LDA calculations performed in VASP provide the electron affinity, ionisation energy and minimum direct gap of the 12 films that contain cadmium collected here. The calculations were performed on structures relaxed beforehand with r2SCAN.

| crystal | crystal structure | film | electron affinity (eV) | ionisation energy (eV) | minimum direct gap (eV) |
|---|---|---|---|---|---|
| BeCd4Te3Se2(010) | Cm | 8.7 Å | 4.260 | 5.726 | 1.5 |
| Cd3SeS2(100) | Imm2 | 8.4 Å | 4.677 | 6.109 | 1.4 |
| Cd3Te2Se(010) | Imm2 | 20.2 Å | 4.777 | 5.499 | 0.7 |
| MgCdSe2(11-20) | R-3m | 7.9 Å | 4.863 | 5.317 | 0.5 |
| NaCdSb(010) | Pnma | 7.1 Å | 3.977 | 4.375 | 0.5 |
| CdS(10-10) | wurtzite | 7.1 Å | 4.691 | 6.180 | 1.5 |
| CsCdBr3(10-10) | P6_3/mmc | 6.6 Å | 2.889 | 5.926 | 3.0 |
| InCdSbS(11-20) | R3m | 6.6 Å | 4.274 | 5.343 | 1.1 |
| Zn2CdSe3(11-20) | P3m1 | 4.1 Å | 3.943 | 6.038 | 2.1 |
| Cd2TeSe(010) | Pmn2_1 | 8.9 Å | 4.476 | 5.665 | 1.2 |
| BeCdHgSe3(11-20) | P3m1 | 8.1 Å | 4.642 | 5.890 | 1.2 |
| CdSnAs2(11-20) | R-3m | 4.0 Å | 4.220 | 5.392 | 1.4 |

CsCdBr3(10-10) and BeCdHgSe3(11-20) have nearly the same ionisation energy (5.926 eV and 5.890 eV) but clearly different minimum direct gaps (3.0 eV and 1.2 eV). A higher ionisation energy is, for most entries, accompanied by a larger minimum direct gap. One exception concerns CdS(10-10) and CsCdBr3(10-10). The ionisation energy is higher for CdS(10-10) (6.180 eV) than for CsCdBr3(10-10) (5.926 eV), whereas the minimum direct gap is smaller for CdS(10-10) (1.5 eV) than for CsCdBr3(10-10) (3.0 eV).